## Table: band gap on the k-point mesh, net spin moment per atom and formation energy for crystals of three elements

We calculate band gap on the k-point mesh, net spin moment per atom and formation energy for 8 crystals of three elements with PBE+U, using VASP, and list them below. Zero stands for any gap under 0.1 eV.

```
crystal	gap on the k-point mesh (eV)	net moment per atom (μB)	formation energy (eV/atom)
Gd5Ga2Ru3 (I2_13)	0.00	3.6	-0.43
Gd2MoC2 (Pnma)	0.00	2.9	-0.23
Gd2OsC4 (Ibam)	0.00	2.0	-0.15
Na3NiF6 (P2_1/c)	2.65	0.3	-2.62
KFe2O3 (C2/m)	0.00	0.2	-1.57
Cs3MnO3 (P2_1/c)	1.78	0.0	-1.65
Mn3NiF8 (Cmm2)	3.50	0.0	-2.77
LaFeO3 (R-3c)	2.96	0.0	-2.86
```

- Crystals with a larger net spin moment per atom tend to have a higher formation energy as well.
- Not every pair follows the rule. The net spin moment per atom of Gd5Ga2Ru3 is larger than that of Gd2OsC4, 3.6 μB against 2.0 μB, yet its formation energy, -0.43 eV/atom, is lower than that of Gd2OsC4, -0.15 eV/atom.
- Averaged over the 3 crystals that contain gadolinium, the net spin moment per atom is 2.8 μB. The others average 0.1 μB.